In this round I calculated ionisation energy, electron affinity and band gap for 9 films with (110) faces using PySCF with PW91, and I list the values here. I did not relax the structures in this step. They come from an earlier relaxation with PBEsol.

| crystal | crystal structure | film | ionisation energy (eV) | electron affinity (eV) | band gap (eV) |
|---|---|---|---|---|---|
| AlP(110) | zinc blende | 9.7 Å | 5.8 | 4.76 | 1.0 |
| SnSe2(110) | I-42d | 10.2 Å | 5.8 | 4.73 | 1.1 |
| BN(110) | zinc blende | 6.4 Å | 6.6 | 4.38 | 2.3 |
| AlAgS2(110) | I-42d | 6.0 Å | 6.2 | 4.33 | 1.9 |
| HgTe(110) | zinc blende | 11.5 Å | 4.8 | 4.33 | 0.4 |
| AgCl(110) | rock salt | 3.8 Å | 6.1 | 4.33 | 1.8 |
| CdS(110) | zinc blende | 6.2 Å | 5.9 | 4.04 | 1.9 |
| SnS(110) | rock salt | 8.1 Å | 4.6 | 3.74 | 0.9 |
| BaS(110) | – | 11 Å, Ba at the surface | 3.6 | 2.00 | 1.6 |

I see a general tendency for a higher ionisation energy to go with a larger band gap. The trend fails for AlP(110) and BaS(110). AlP(110) leads in ionisation energy, 5.8 eV to 3.6 eV, and yet its band gap of 1.0 eV is smaller than the 1.6 eV of BaS(110).